The table below lists the density, shortest interatomic distance and volume per atom of 11 crystals that contain zirconium, all calculated with PBE in the unnamed code.

```
crystal  structure  density (g/cm³)  shortest distance (Å)  volume per atom (Å³)
ZrSiO4    I4_1/amd              4.5                  1.639                  11.2
ZrB2        P6/mmm              6.1                  1.831                  10.3
ZrO2        Pca2_1              5.9                  2.045                  11.6
PbZrO3         R3c              7.8                  2.052                  14.8
ZrO2      P4_2/nmc              5.9                  2.078                  11.6
ZrSiO       P4/nmm              5.6                  2.205                  13.4
ZrO2      fluorite              6.1                  2.215                  11.2
ZrN      rock salt              7.2                  2.298                  12.1
ZrSi2         Cmcm              4.9                  2.420                  16.8
ZrSi     rock salt              5.0                  2.698                  19.6
ZrSe2     fluorite              5.8                  2.857                  23.9
```

No crystal in the table exceeds the shortest interatomic distance of ZrSe2, which is 2.857 Å, and none falls below that of ZrSiO4, which is 1.639 Å. As a general tendency, where the shortest interatomic distance is larger, the volume per atom is larger too. Compare ZrO2 (fluorite) with PbZrO3: ZrO2 (fluorite) has the larger shortest interatomic distance, 2.215 Å as against 2.052 Å, and yet its volume per atom (11.2 Å³) is smaller than that of PbZrO3 (14.8 Å³).